Calculated shear modulus and density of crystals that contain selenium

For 10 crystals that contain selenium, the table gives the shear modulus and density as obtained from r2SCAN+D3(BJ) calculations carried out with VASP 6.6.1. Unlike the other columns, the mean atomic mass needs no calculation. It is fixed by the formula alone.

```
crystal	structure	shear modulus (GPa)	density (g/cm³)	mean atomic mass (u)
TiSeS	P3m1	28	4.308	53.0
Se2C	rutile	2	3.072	56.7
Sr4SeS3	Pm-3m	35	3.896	65.7
SrSe	rock salt	31	4.554	83.3
W3SeS5	Cm	42	7.918	87.9
SnSe2	R-3m	18	5.829	92.2
WSe2	R3m	37	9.193	113.9
TaPtSe4	P-3m1	26	8.605	115.3
Bi2Se2S	R-3m	21	7.218	121.6
HgSe	Pnma	10	8.474	139.8
```

Of the crystals listed, W3SeS5 has the highest shear modulus, 42 GPa, and Se2C the lowest, 2 GPa. The density does not follow the shear modulus in any recognisable way here. Averaged over the 4 crystals that contain sulfur, the shear modulus is 32 GPa. For the remaining crystals the mean is 21 GPa.